## Calculated density and band gap for crystals of space group Cm

For 11 crystals of space group Cm, density and band gap were calculated with LDA using GPAW and are tabulated below.

| crystal | density (g/cm³) | band gap (eV) |
|---|---|---|
| Al6AsP5 | 2.65 | 1.374 |
| AlBP2 | 2.71 | 1.077 |
| GaB3AsN3 | 3.91 | 0.265 |
| AlGa3AsP3 | 4.07 | 1.344 |
| Mg6Sb3As | 4.09 | 0.217 |
| ScGaN2 | 4.87 | 1.880 |
| AlGaIn2B2As6 | 5.42 | 0.160 |
| AlIn3B2As6 | 5.48 | 0.000 |
| W2Se3S | 9.30 | 0.845 |
| TaVF | 10.76 | 0.000 |
| WSiGe | 11.34 | 0.000 |

The density is highest for WSiGe (11.34 g/cm³) and lowest for Al6AsP5 (2.65 g/cm³). On the whole, the band gap is smaller where the density is higher. The trend does not hold for ScGaN2 and AlBP2. ScGaN2 has the higher density, 4.87 g/cm³ against 2.71 g/cm³, but its band gap is larger, 1.880 eV against 1.077 eV.